Mean nearest-neighbour distance and density of crystals that contain indium

The table below gives the mean nearest-neighbour distance and density of 12 crystals that contain indium. I calculated all values with PBE+D3 in SIESTA.

```
crystal	structure	mean nearest-neighbour distance (Å)	density (g/cm³)
AlGaIn2P4	P-42m	2.441	4.0
InS	R3m	2.561	4.5
Al2GaIn2As5	Cm	2.514	4.7
Ga2In2SbP3	Cmm2	2.498	4.7
Ga3In5Se5S3	Pm	2.534	4.8
AlIn2Sb3	P3m1	2.769	5.1
In3As2P	P6_3mc	2.621	5.2
In3SbAsP	Imm2	2.675	5.2
Ga2InSb2As	P3m1	2.617	5.4
Ga3InSb4	Amm2	2.705	5.4
Ga3InSb4	Pmm2	2.704	5.4
In3Sb3Te5SeS3	Cm	2.818	5.9
```

As a tendency, the density and the mean nearest-neighbour distance rise together: the crystals whose density is higher are mostly those whose mean nearest-neighbour distance is larger. Ga2InSb2As does not fit this tendency: its density is higher than that of AlIn2Sb3 (5.4 g/cm³ against 5.1 g/cm³), yet its mean nearest-neighbour distance is smaller (2.617 Å against 2.769 Å). Of the crystals in the table, In3Sb3Te5SeS3 has the largest mean nearest-neighbour distance (2.818 Å) and AlGaIn2P4 the smallest (2.441 Å).